The table lists the Young's modulus and elastic constant C13 of 8 crystals of space group P3m1, calculated with MACE-MPA-0 in MACE 0.3.16. The column of mean atomic mass comes from the chemical formula alone.

```
crystal    mean atomic mass (u)  Young's modulus (GPa)  C13 (GPa)
TaWMo2C4                  75.59                  402.1        266
NbCrMo                    80.28                  172.2        206
Ta2VMoC2                  88.80                  309.4        181
NiPdSi                    64.40                  110.1        119
VMnAsP                    52.94                  210.2        111
Co7Ag2Sn3                 82.03                   57.8         84
MgCdCoO3                  40.61                   74.6         84
Si5Ge5C2                  43.97                   87.8         62
```

Range of the elastic constant C13: from 62 GPa for Si5Ge5C2 to 266 GPa for TaWMo2C4. A higher elastic constant C13 mostly goes with a higher Young's modulus in this table. Co7Ag2Sn3 has a higher elastic constant C13 than Si5Ge5C2 (84 GPa against 62 GPa). Its Young's modulus is nevertheless lower: 57.8 GPa against 87.8 GPa. Of the listed crystals, 3 contain molybdenum. Their mean elastic constant C13 is 218 GPa, against 92 GPa for the remainder.